## Results for crystals of two elements: calculated maximum instantaneous d-shell moment, maximum lasting d-shell moment and quasiparticle mass enhancement

The table below lists the maximum instantaneous d-shell moment, maximum lasting d-shell moment and quasiparticle mass enhancement of 10 crystals of two elements, calculated with PBEsol+DMFT in w2dynamics. The geometries were taken from an earlier relaxation with r2SCAN. The DMFT results are for the paramagnetic state at 600 K. The column for mean atomic mass is derived from the chemical formulae rather than from the calculations.

| crystal | max. instantaneous moment of a d shell (μB) | max. lasting moment of a d shell (μB) | mean atomic mass (u) | mass enhancement |
|---|---|---|---|---|
| PdPt (R-3m) | 0.742 | 0.096 | 150.75 | 1.085 |
| VW3 (Fm-3m) | 1.785 | 0.055 | 150.62 | 1.064 |
| Mo3N (P6_322) | 1.775 | 0.083 | 75.46 | 1.138 |
| GaRu3 (Cu3Au type) | 1.584 | 0.279 | 93.23 | 1.360 |
| Co3Si (P6_3/mmc) | 1.434 | 0.270 | 51.22 | 1.538 |
| NiRu (P4/nmm) | 1.587 | 0.159 | 79.88 | 1.508 |
| Ti2O3 (R-3c) | 1.330 | 0.165 | 28.75 | 1.363 |
| Nb4Cu3 (P6/mmm) | 1.775 | 0.129 | 80.32 | 1.109 |
| TiAl (P4/mmm) | 1.660 | 0.309 | 37.42 | 1.313 |
| Rh2W (Cmcm) | 1.272 | 0.074 | 129.89 | 1.094 |

The quasiparticle mass enhancement ranges from 1.064 for VW3 to 1.538 for Co3Si. For most pairs of crystals in the table, the one with the higher mean atomic mass has the smaller quasiparticle mass enhancement. NiRu and TiAl go against this tendency. NiRu has the higher mean atomic mass of the two (79.88 u against 37.42 u). Yet its quasiparticle mass enhancement is larger: 1.508 against 1.313. NiRu and Nb4Cu3 have nearly the same mean atomic mass (79.88 u and 80.32 u), yet their quasiparticle mass enhancement values differ clearly, at 1.508 against 1.109.